Calculated maximum atomic spin moment and maximum gap near the Fermi level for point defects in crystals that contain selenium

Using the unnamed code and r2SCAN, the maximum atomic spin moment and maximum gap near the Fermi level were calculated for 11 point defects in crystals that contain selenium. The results are tabulated below.

```
crystal      crystal structure                                             defect  max. spin moment of an atom (μB)  max. gap near the Fermi level (eV)
AlIn3Se4                     –                  Sn-doped, sheet, cell of 24 atoms                              0.11                               0.796
ZnCu2SiSe4              Pmn2_1                         Sb-doped, cell of 32 atoms                              0.13                               0.600
Mg2Zn4Te5Se               P3m1  Zn-on-Te antisite (site 5 of 5), cell of 36 atoms                              0.22                               0.672
Ag3SeNO3                   R3c                          P-doped, cell of 32 atoms                              0.23                               0.903
CaSeO4                  I4_1/a                       Ca vacancy, cell of 23 atoms                              0.28                               4.099
Ga2Se2S                   Imm2                       Ga vacancy, cell of 44 atoms                              0.33                               1.101
ZnAlInSe4                  I-4                       Al vacancy, cell of 34 atoms                              0.34                               1.400
MgCd2Se3                Cmc2_1                         Cu-doped, cell of 24 atoms                              0.36                               1.173
InAg2BSe4                  I-4                         Ti-doped, cell of 32 atoms                              0.87                               0.545
Bi2SeO2                 I4/mmm                                           3.85% Ru                              3.32                               0.636
MnCdSe2                     Cm                          S-doped, cell of 32 atoms                              4.31                               1.441
```

Among the crystals listed, the Ca vacancy in CaSeO4 has the largest maximum gap near the Fermi level, at 4.099 eV, while Ti-doped InAg2BSe4 has the smallest, at 0.545 eV. In this set of crystals, the maximum gap near the Fermi level shows no clear dependence on the maximum atomic spin moment. For the 3 entries that contain oxygen, the maximum gap near the Fermi level averages 1.879 eV. The corresponding mean for the other entries is 0.966 eV.